### Crystals of space group P4mm that contain tungsten: lattice parameter c, basal-plane phonon-limited resistivity at 300 K and density

8 crystals of space group P4mm that contain tungsten with their lattice parameter c, basal-plane phonon-limited resistivity at 300 K and density, calculated with r2SCAN in the unnamed code.

```json
[
  {"crystal": "TiWGe2", "c (Å)": 5.39, "basal-plane phonon-limited resistivity at 300 K (μΩ cm)": 13.7, "density (g/cm³)": 10.08},
  {"crystal": "TiAlWMo", "c (Å)": 6.04, "basal-plane phonon-limited resistivity at 300 K (μΩ cm)": 20.2, "density (g/cm³)": 9.37},
  {"crystal": "TiTaAlW", "c (Å)": 6.10, "basal-plane phonon-limited resistivity at 300 K (μΩ cm)": 45.0, "density (g/cm³)": 11.11},
  {"crystal": "TiNbAlW", "c (Å)": 6.14, "basal-plane phonon-limited resistivity at 300 K (μΩ cm)": 48.3, "density (g/cm³)": 8.86},
  {"crystal": "TiTaW2", "c (Å)": 6.55, "basal-plane phonon-limited resistivity at 300 K (μΩ cm)": 18.5, "density (g/cm³)": 14.99},
  {"crystal": "Nb2W2CN", "c (Å)": 7.76, "basal-plane phonon-limited resistivity at 300 K (μΩ cm)": 19.3, "density (g/cm³)": 12.60},
  {"crystal": "W2Si3Ge", "c (Å)": 7.90, "basal-plane phonon-limited resistivity at 300 K (μΩ cm)": 14.2, "density (g/cm³)": 10.51},
  {"crystal": "WMoSi3Ge", "c (Å)": 7.91, "basal-plane phonon-limited resistivity at 300 K (μΩ cm)": 15.6, "density (g/cm³)": 8.76}
]
```

- Basal-plane phonon-limited resistivity at 300 K ranges from 13.7 μΩ cm for TiWGe2 to 48.3 μΩ cm for TiNbAlW.
- In this table, lattice parameter c does not follow basal-plane phonon-limited resistivity at 300 K in any clear way.
- The 3 crystals that contain aluminium have a mean basal-plane phonon-limited resistivity at 300 K of 37.8 μΩ cm, the others 16.3 μΩ cm.